**Table of electron affinity, minimum direct gap and ionisation energy for sheets that contain sulfur**

The calculations covered 8 sheets that contain sulfur. They were done in VASP 6.6.1 with rev-vdW-DF2. The table records the electron affinity, minimum direct gap and ionisation energy for each. The geometries came from an earlier relaxation with PBE+D3(BJ).

```
crystal                   form  electron affinity (eV)  minimum direct gap (eV)  ionisation energy (eV)
WS2                   2 layers                   4.155                    1.840                    5.49
MoS2     turned 180°, S over S                   4.374                    1.795                    5.89
Sb2S3             single layer                   5.275                    1.040                    6.02
GaS                   2 layers                   4.109                    2.090                    6.16
Bi2S3                 2 layers                   5.524                    0.700                    6.22
Hf3TiS8               2 layers                   5.799                    0.534                    6.33
ZrS2                  3 layers                   5.586                    1.592                    6.52
SnS2                  5 layers                   5.463                    1.603                    6.76
```

A larger minimum direct gap generally went with a smaller electron affinity. This was a tendency, not a strict rule. The tendency failed for ZrS2 and Sb2S3. ZrS2 had a larger minimum direct gap (1.592 eV against 1.040 eV). But its electron affinity of 5.586 eV was larger than the 5.275 eV of Sb2S3. Of all the crystals, GaS reached the largest minimum direct gap: 2.090 eV. Hf3TiS8 had the smallest minimum direct gap: 0.534 eV.